Computed lattice parameter a, density and minimum direct gap for crystals of space group R-3m that contain sulfur

I calculated the lattice parameter a, density and minimum direct gap of 9 crystals of space group R-3m that contain sulfur with vdW-DF-cx in SIESTA and list the results in the table below.

| crystal | a (Å) | density (g/cm³) | minimum direct gap (eV) |
|---|---|---|---|
| AgBiS2 | 4.04 | 7.227 | 1.10 |
| GaCuS2 | 3.61 | 4.178 | 1.38 |
| SnS2 | 3.70 | 4.352 | 0.91 |
| Pb2TeS | 4.40 | 7.930 | 0.62 |
| Pb2SeS | 4.29 | 7.810 | 0.45 |
| GaS | 3.62 | 3.847 | 1.52 |
| Pb4Sb2Te2S5 | 4.21 | 6.820 | 0.26 |
| Pb5Te2S3 | 4.37 | 7.828 | 0.52 |
| NaBiS2 | 4.06 | 5.087 | 1.60 |

Crystals with a larger lattice parameter a tend to have a higher density as well. An exception is found for GaS and GaCuS2: the lattice parameter a of GaS is larger (3.62 Å against 3.61 Å), yet its density is lower (3.847 g/cm³ against 4.178 g/cm³). AgBiS2 and NaBiS2 have nearly the same lattice parameter a (4.04 Å and 4.06 Å) but clearly different densities (7.227 g/cm³ and 5.087 g/cm³). I find a mean lattice parameter a of 4.32 Å for the 4 crystals that contain lead, and of 3.81 Å for all others.